### Computed Young's modulus and volume per atom of selected crystals that contain lithium

Below are the Young's modulus and volume per atom of 15 crystals that contain lithium. They were calculated, not measured. The method was PBE, and the program was VASP.

| crystal | structure | Young's modulus (GPa) | volume per atom (Å³) |
|---|---|---|---|
| LiRu2W | Heusler | 235 | 13.77 |
| Li2MgPbP2O8 | P-3 | 126 | 11.13 |
| LiPt | CsCl type | 124 | 12.84 |
| Li7Cu2N3 | R-3m | 103 | 10.93 |
| Li7Ag2N3 | R-3m | 95 | 11.81 |
| NaLiSc2Se4 | P4/mmm | 92 | 21.25 |
| Li2ZnAl | Heusler | 57 | 15.01 |
| Na3LiH4 | Pm-3m | 52 | 12.75 |
| Li4BrCl3 | Cmmm | 47 | 18.01 |
| Li2AgBi | Cmcm | 42 | 21.81 |
| Li2MgAg | P4/mmm | 39 | 17.92 |
| Na2Li4CdCl8 | I4/mmm | 32 | 21.13 |
| LiI | rock salt | 31 | 27.23 |
| Li4PbSe2I2 | P4/mmm | 29 | 28.31 |
| CsLiBrCl | P4/nmm | 16 | 32.32 |

The highest Young's modulus in the table belongs to LiRu2W, with 235 GPa. The lowest belongs to CsLiBrCl, with 16 GPa. The table shows a tendency. A larger volume per atom usually comes with a lower Young's modulus. LiRu2W and Li7Cu2N3 go against this tendency. LiRu2W has the larger volume per atom, 13.77 Å³ against 10.93 Å³. Yet its Young's modulus is higher, 235 GPa against 103 GPa. The mean Young's modulus is 32 GPa for the 3 crystals that contain chlorine. For the rest it is 85 GPa. Volumes from PBE tend to be slightly larger than measured ones. The densities come out slightly too low as a result.